Here 8 point defects in crystals that contain nitrogen are listed with maximum atomic spin moment and gap between filled and empty levels. These values were calculated in GPAW 26.7.0 with HSE06@PBE. These calculations start from structures relaxed with PBEsol.

| crystal | crystal structure | defect | max. spin moment of an atom (μB) | gap between filled and empty levels (eV) |
|---|---|---|---|---|
| AlB3N4 | Amm2 | N vacancy (next to 4 B), cell of 47 atoms | 0.096 | 0.78 |
| Hf3Si3N8 | R3 | In-doped, cell of 28 atoms | 0.197 | 1.23 |
| Si5GeN8 | Pm | 12.5% C | 0.223 | 1.49 |
| Si3Ge3N8 | P-6 | C-doped, cell of 28 atoms | 0.230 | 1.86 |
| Hf5GeN8 | Pm | 12.5% C | 0.233 | 2.00 |
| Si2N2O | Cmc2_1 | S-doped, cell of 30 atoms | 0.250 | 2.02 |
| Zr3Si3N8 | R3 | F interstitial, cell of 29 atoms | 0.198 | 2.10 |
| Ge3N4 | I-43d | C-doped, cell of 28 atoms | 0.235 | 2.18 |

In most pairs of crystals, the one with the larger gap between filled and empty levels also has the larger maximum atomic spin moment. One exception is the F interstitial in Zr3Si3N8. Its gap between filled and empty levels of 2.10 eV exceeds the 1.86 eV of C-doped Si3Ge3N8. Its maximum atomic spin moment, 0.198 μB, is nevertheless smaller than the 0.230 μB of C-doped Si3Ge3N8. Of the crystals in the table, C-doped Ge3N4 has the largest gap between filled and empty levels, at 2.18 eV. The smallest gap between filled and empty levels belongs to the N vacancy in AlB3N4, at 0.78 eV.